Table of minimum direct gap and mean nearest-neighbour distance for crystals that contain yttrium

The table lists the minimum direct gap and mean nearest-neighbour distance of 14 crystals that contain yttrium, calculated with r2SCAN in VASP 6.6.1.

\begin{tabular}{lrrr}
\hline
crystal & structure & minimum direct gap (eV) & mean nearest-neighbour distance (Å) \\
\hline
Y3Sc2AlN6 & Cm & 0.9 & 2.22 \\
Ba2YTaO6 & Fm-3m & 4.0 & 2.22 \\
Y4Sb2S3 & P-43m & 0.2 & 2.82 \\
YAsO3 & R3m & 4.8 & 1.88 \\
YScN2 & C2 & 1.0 & 2.29 \\
LuYScAlO6 & R3 & 5.0 & 2.02 \\
KYSe2 & R-3m & 3.2 & 2.99 \\
YSc5N6 & Pmmm & 0.4 & 2.26 \\
YSc2InN4 & Pmm2 & 1.2 & 2.28 \\
YIn5N6 & P-3m1 & 0.9 & 2.35 \\
RbYSO & Pmm2 & 1.8 & 2.45 \\
YVO4 & I4\_1/amd & 3.3 & 1.81 \\
Lu2YAlO6 & R-3 & 4.6 & 2.02 \\
Sr2YSbO6 & Fm-3m & 4.6 & 2.19 \\
\hline
\end{tabular}

KYSe2 has the largest mean nearest-neighbour distance in the table (2.99 Å), and YVO4 has the smallest (1.81 Å). The minimum direct gap tends to be smaller where the mean nearest-neighbour distance is larger. One exception: KYSe2 has a larger mean nearest-neighbour distance than YSc5N6 (2.99 Å against 2.26 Å), while its minimum direct gap is larger (3.2 eV against 0.4 eV). RbYSO and Y3Sc2AlN6 also deviate. The mean nearest-neighbour distance of RbYSO is larger (2.45 Å against 2.22 Å), but its minimum direct gap, 1.8 eV, is larger than the 0.9 eV of Y3Sc2AlN6. Ba2YTaO6 (2.22 Å) and YSc5N6 (2.26 Å) nearly match in mean nearest-neighbour distance. In minimum direct gap they differ clearly, 4.0 eV against 0.4 eV.